The table below lists the transverse speed of sound, elastic constant C13 and density of 6 crystals of space group R3m, as calculated with PBEsol in VASP.

<table>
<tr><th>crystal</th><th>transverse speed of sound (km/s)</th><th>C13 (GPa)</th><th>density (g/cm³)</th></tr>
<tr><td>ZrNbC</td><td>2.45</td><td>107</td><td>7.15</td></tr>
<tr><td>Zn3CdO4</td><td>2.14</td><td>97</td><td>6.03</td></tr>
<tr><td>CsGeBr3</td><td>1.61</td><td>10</td><td>4.48</td></tr>
<tr><td>ZnS</td><td>2.84</td><td>46</td><td>4.21</td></tr>
<tr><td>Al2SbAs</td><td>2.87</td><td>33</td><td>3.99</td></tr>
<tr><td>Mg3Al2O6</td><td>4.15</td><td>97</td><td>3.20</td></tr>
</table>

A tendency can be seen in the table: a higher density mostly comes with a lower transverse speed of sound. An exception is ZrNbC. Its density of 7.15 g/cm³ exceeds the 4.48 g/cm³ of CsGeBr3, but its transverse speed of sound, 2.45 km/s, is higher than that of CsGeBr3, 1.61 km/s. Of the crystals listed, ZrNbC has the highest density, 7.15 g/cm³, and Mg3Al2O6 the lowest, 3.20 g/cm³.